Below are the distance to the site's neighbours, substitution energy and density of states near the Fermi level of 11 platinum-doped crystals. All values come from calculations with r2SCAN in the unnamed plane-wave code.

| crystal | crystal structure | defect | mean distance to neighbours (Å) | substitution energy (eV) | DOS within 0.4 eV of the Fermi level (states/eV per atom) |
|---|---|---|---|---|---|
| Ti | hcp | Pt-doped, cell of 36 atoms | 2.8788 | -1.7 | 1.2 |
| ThNi2 | cubic Laves | Pt-doped, cell of 24 atoms | 2.6386 | -1.3 | 1.0 |
| LuOs3B2 | P6/mmm | Pt-doped, cell of 36 atoms | 2.2268 | -0.8 | 0.5 |
| LiFeP | P4/nmm | Pt-doped, cell of 24 atoms | 2.3468 | -0.6 | 0.4 |
| CuAu | P4/mmm | Pt-doped, cell of 32 atoms | 2.7184 | -0.3 | 0.3 |
| Ir5Sn7 | I4mm | Pt-doped, cell of 36 atoms | 2.8128 | -0.3 | 0.3 |
| Ni4W | I4/m | Pt-doped, cell of 30 atoms | 2.5868 | -0.3 | 1.0 |
| In3Pd2 | P-3m1 | Pt-doped, cell of 30 atoms | 2.8997 | -0.1 | 0.3 |
| FeCo3 | P4/mmm | Pt-doped, cell of 32 atoms | 2.5319 | 0.1 | 0.7 |
| InPd3 | I4/mmm | Pt-doped, cell of 32 atoms | 2.8310 | 0.1 | 0.5 |
| Os | hcp | Pt-doped, cell of 36 atoms | 2.7336 | 0.4 | 0.6 |

In this table, the distance to the site's neighbours and the substitution energy show no clear relation. Of all entries, Pt-doped In3Pd2 shows the largest distance to the site's neighbours and Pt-doped LuOs3B2 the smallest, with 2.8997 Å and 2.2268 Å respectively.

For the defects, which are neutral, the energies assume that atoms are exchanged with the pure elements.